The entries of the following table give the minimum direct gap and density of 13 crystals that contain arsenic, as computed with SCAN in VASP.

| crystal | structure | minimum direct gap (eV) | density (g/cm³) |
|---|---|---|---|
| ZnBeSn2As4 | I-42m | 0.4 | 5.37 |
| CdSiAs2 | I-42d | 1.0 | 5.07 |
| Al2BAsP2 | I-4m2 | 1.1 | 3.10 |
| Al4Sb3As | I-42m | 1.3 | 4.12 |
| AlInAsP | Pmn2_1 | 1.7 | 4.28 |
| B2BiAs | P-4m2 | 0.9 | 7.49 |
| GaAlAs2 | P3m1 | 1.0 | 4.49 |
| Ga5SbAs2P2 | Imm2 | 0.7 | 4.97 |
| MgAs2O6 | P-42_1m | 0.6 | 5.13 |
| AlAs | Pa-3 | 0.7 | 4.02 |
| Al2AsP | Pmn2_1 | 2.0 | 3.08 |
| AlGaIn2As4 | P-4m2 | 0.6 | 5.13 |
| GaIn4AsP4 | Imm2 | 0.8 | 4.85 |

The two ends of the range in density are marked by B2BiAs, with 7.49 g/cm³, and by Al2AsP, with 3.08 g/cm³. The density and the minimum direct gap broadly move in opposite directions. Where the density is higher, the minimum direct gap is usually smaller.

The trend does not hold for every pair. For CdSiAs2 the density is 5.07 g/cm³, higher than the 4.02 g/cm³ of AlAs, but the minimum direct gap of CdSiAs2 is 1.0 eV, which is larger than the 0.7 eV found for AlAs. Comparing Al2BAsP2 with Al2AsP is instructive here: their density differs only slightly, 3.10 g/cm³ against 3.08 g/cm³, while their minimum direct gap is clearly different, 1.1 eV against 2.0 eV. Separating the table into the 7 crystals that contain aluminium and the rest gives mean values of the density of 4.03 g/cm³ and 5.48 g/cm³ respectively.